The table lists the volume per atom and density of 11 crystals of space group R3m, calculated with PET-OMat-S in UPET 0.3.1. Mean atomic masses follow from the formulas, not from the calculations.

```
crystal     volume per atom (Å³)  mean atomic mass (u)  density (g/cm³)
Si6GeC                     18.36                  31.6            2.861
CaZnFe4O8                  11.77                  32.6            4.605
CuSeCN                     20.17                  42.1            3.468
GaB3As4                    16.11                  50.2            5.179
Al4Sb2AsN                  23.03                  55.0            3.970
Li4GaAu2As                 15.41                  70.8            7.630
Al2In3As4N                 24.27                  71.2            4.873
AlIn4Sb2N3                 20.55                  77.2            6.236
AlTlAsP                    25.77                  84.3            5.432
In4CdAs4S                  29.07                  90.3            5.161
SnPb4Te4Se                 33.93                 153.7            7.521
```

Volume per atom and mean atomic mass tend to rise together: a larger volume per atom mostly means a higher mean atomic mass. CuSeCN and Li4GaAu2As run against the tendency. CuSeCN has the larger volume per atom, 20.17 Å³ against 15.41 Å³, yet the lower mean atomic mass, 42.1 u against 70.8 u. SnPb4Te4Se has the largest volume per atom in the table (33.93 Å³), CaZnFe4O8 the smallest volume per atom (11.77 Å³).